### Debye temperature, formation energy and shear modulus for a set of crystals of space group Pmmm

The table below lists the Debye temperature, formation energy and shear modulus of 11 crystals of space group Pmmm, as calculated with PBEsol in the unnamed plane-wave code.

```json
[
  {"crystal": "Sc3AlN4", "elastic Debye temperature (K)": 926.9, "formation energy (eV/atom)": -1.81, "shear modulus (GPa)": 164},
  {"crystal": "Al4NiIr2Ru", "elastic Debye temperature (K)": 482.5, "formation energy (eV/atom)": -0.83, "shear modulus (GPa)": 122},
  {"crystal": "Sr2MnAlO5F", "elastic Debye temperature (K)": 680.2, "formation energy (eV/atom)": -2.79, "shear modulus (GPa)": 114},
  {"crystal": "Ta2SiGe", "elastic Debye temperature (K)": 341.5, "formation energy (eV/atom)": -0.20, "shear modulus (GPa)": 80},
  {"crystal": "Sr2MnInO5F", "elastic Debye temperature (K)": 500.6, "formation energy (eV/atom)": -2.30, "shear modulus (GPa)": 72},
  {"crystal": "Ti2ZnSn", "elastic Debye temperature (K)": 387.2, "formation energy (eV/atom)": -0.30, "shear modulus (GPa)": 62},
  {"crystal": "TiCu2Mo", "elastic Debye temperature (K)": 379.3, "formation energy (eV/atom)": 0.07, "shear modulus (GPa)": 61},
  {"crystal": "Zn2NiCu", "elastic Debye temperature (K)": 356.7, "formation energy (eV/atom)": -0.18, "shear modulus (GPa)": 52},
  {"crystal": "Ni5Cu4Pd3Sn4", "elastic Debye temperature (K)": 315.1, "formation energy (eV/atom)": -0.20, "shear modulus (GPa)": 51},
  {"crystal": "Ca3GeSe4", "elastic Debye temperature (K)": 320.5, "formation energy (eV/atom)": -1.56, "shear modulus (GPa)": 34},
  {"crystal": "TiPdSi2", "elastic Debye temperature (K)": 308.3, "formation energy (eV/atom)": -0.61, "shear modulus (GPa)": 30}
]
```

The highest shear modulus in the table is found for Sc3AlN4, at 164 GPa, and the lowest shear modulus for TiPdSi2, at 30 GPa. A tendency can be seen in the table: where the Debye temperature is higher, the shear modulus is usually higher too. If Ti2ZnSn is compared with Ta2SiGe, the tendency is seen to be reversed. The Debye temperature of Ti2ZnSn (387.2 K) is higher than that of Ta2SiGe (341.5 K), whereas its shear modulus (62 GPa) is lower than that of Ta2SiGe (80 GPa). A mean shear modulus of 133 GPa is obtained for the 3 crystals that contain aluminium, and one of 55 GPa for the rest.

It should be kept in mind that such calculations cannot establish whether every crystal listed can be made. Some are known only on paper.